We calculated the band gaps of 13 crystals that contain bismuth with vdW-DF-C09, using SIESTA 5.4.2. The results are shown in the table below. Before these calculations, the crystal structures had been relaxed with PBE+D3(BJ). The mean atomic mass is given for reference. It follows from the formula and is not something the calculations produce.

\begin{tabular}{lrrr}
\hline
crystal & structure & mean atomic mass (u) & band gap (eV) \\
\hline
Bi2Te3 & R-3m & 160 & 0.268 \\
NbBi2SbCl2 & P3m1 & 117 & 0.000 \\
CuBiSe2 & P3m1 & 108 & 0.000 \\
AuBiSe2 & P3m1 & 141 & 0.000 \\
ScBi3Te2Se & R3m & 144 & 0.000 \\
VBiSe2S2 & Pm & 80 & 0.000 \\
Al2Cu2Bi2S3Cl8 & P6\_3/m & 58 & 1.280 \\
ScBiSb2Te3Se3 & Pm & 112 & 0.662 \\
Bi2Sb2Te3Se3 & Cm & 128 & 0.226 \\
AgBiSe2 & P3m1 & 119 & 1.030 \\
CuBiI2Br2 & P2/m & 114 & 0.333 \\
AuBiAsCl & R3m & 129 & 0.000 \\
MnBi2Te4 & R-3m & 140 & 0.353 \\
\hline
\end{tabular}

If we compare the band gap with the mean atomic mass, no clear pattern appears. Knowing one of them here does not tell us much about the other. Look at the series CuBiSe2 0.000 eV, AgBiSe2 1.030 eV, AuBiSe2 0.000 eV. The crystals share all elements but one, and that one moves down a group. The band gap changes along the way, but not always in the same direction.